# Bulk modulus, Poisson's ratio, transverse speed of sound and elastic constant C33 across a set of crystals that contain sulfur

The table lists 13 crystals that contain sulfur together with their bulk modulus, Poisson's ratio, transverse speed of sound and elastic constant C33, as calculated with PET-OMat-S in UPET.

| crystal | structure | bulk modulus (GPa) | Poisson's ratio | transverse speed of sound (km/s) | C33 (GPa) |
|---|---|---|---|---|---|
| MgCo4S6 | R-3 | 116 | 0.2861 | 3.457 | 202.35 |
| In2SN | R-3m | 89 | 0.2949 | 2.540 | 159.37 |
| ZnS | wurtzite | 73 | 0.2945 | 2.951 | 138.33 |
| Be5Hg2TeS6 | R3m | 66 | 0.2889 | 2.596 | 164.80 |
| AgGaS2 | P-4m2 | 61 | 0.3352 | 2.231 | 94.66 |
| Ge2SeS | R-3m | 58 | 0.2536 | 2.614 | 82.94 |
| MgBeCd2S4 | P3m1 | 57 | 0.3768 | 2.076 | 115.97 |
| KSbSO2 | P4mm | 55 | 0.2632 | 2.835 | 57.53 |
| MgCd5SeS5 | P31m | 52 | 0.3502 | 1.991 | 83.99 |
| Mg3SeS2 | I-4m2 | 50 | 0.3450 | 2.664 | 63.19 |
| ZnAlSbS | R3m | 50 | 0.2742 | 2.564 | 112.16 |
| Hg3SeS2 | P3m1 | 46 | 0.3389 | 1.503 | 79.58 |
| MoSn3S8 | R-3m | 33 | 0.2268 | 2.327 | 83.45 |

At the top end of the elastic constant C33 column is MgCo4S6 (202.35 GPa), and at the bottom end is KSbSO2 (57.53 GPa). Where the elastic constant C33 is higher, the bulk modulus is usually higher too. ZnAlSbS and Ge2SeS go against this. The elastic constant C33 of ZnAlSbS is higher (112.16 GPa versus 82.94 GPa), but its bulk modulus, 50 GPa, is lower than the 58 GPa of Ge2SeS. Averaged over the 4 crystals that contain selenium, the elastic constant C33 is 77.42 GPa. The other crystals average 125.40 GPa.